### Results for crystals that contain vanadium: density and mean nearest-neighbour distance

The table below lists the density and mean nearest-neighbour distance of 8 crystals that contain vanadium, which I calculated with PET-OMAD-S in UPET 0.3.1. The column with the mean atomic mass needs no calculation, since the formula already fixes it.

```
crystal           density (g/cm³)  mean atomic mass (u)  mean nearest-neighbour distance (Å)
Ta3NbV2N6 (P321)             10.8                    68                                2.052
Li2HfV (Pmmm)                 6.0                    61                                2.633
V3Ga (Pm-3n)                  7.0                    56                                2.430
LuVO4 (I4_1/a)                7.1                    48                                1.821
Ta2VSi3C6 (P3m1)              6.7                    47                                1.945
NbV2Si6 (C222)                5.1                    40                                2.488
LaYV2O8 (I-4m2)               4.5                    38                                1.823
ScVNO (R3m)                   5.4                    31                                2.088
```

I find the largest mean nearest-neighbour distance for Li2HfV, at 2.633 Å, and the smallest for LuVO4, at 1.821 Å. If there is a connection between mean nearest-neighbour distance and density in these crystals, the table does not show it clearly. The mean nearest-neighbour distance hardly separates LuVO4 from LaYV2O8, at 1.821 Å and 1.823 Å, while the density does, at 7.1 g/cm³ and 4.5 g/cm³.